# Mean nearest-neighbour distance and minimum direct gap of crystals that contain gallium

For 11 crystals that contain gallium, the mean nearest-neighbour distance and minimum direct gap were calculated with r2SCAN+rVV10 using VASP and are given below. No calculation is involved in the mean atomic mass, which is given by the formula of each crystal.

```
crystal,mean nearest-neighbour distance (Å),minimum direct gap (eV),mean atomic mass (u)
Al2GaP3 (P3m1),2.3608,2.55,36.10
GaAlP2 (P3m1),2.3576,2.07,39.66
Ga3AsP2 (I-4m2),2.3748,1.73,57.67
LuGaO3 (P6_3/mmc),2.1005,1.52,58.54
Ga3SbP2 (I-4m2),2.4221,0.80,65.48
TaGaC2 (R3m),2.0188,1.79,68.67
Ga2InSbP2 (Imm2),2.4362,0.45,73.00
Ga4TeSe2S (P3m1),2.4532,1.03,74.56
GaIn3As4 (P-43m),2.5343,0.25,89.23
GaTe (P-6m2),2.5488,1.00,98.66
GaInTe2 (P-6m2),2.6833,0.81,109.94
```

Crystals with a larger mean nearest-neighbour distance tend to have a higher mean atomic mass as well. An exception is formed by Al2GaP3 and TaGaC2: Al2GaP3 has the larger mean nearest-neighbour distance (2.3608 Å against 2.0188 Å), yet its mean atomic mass is lower (36.10 u against 68.67 u). The mean nearest-neighbour distance ranges from 2.0188 Å for TaGaC2 to 2.6833 Å for GaInTe2.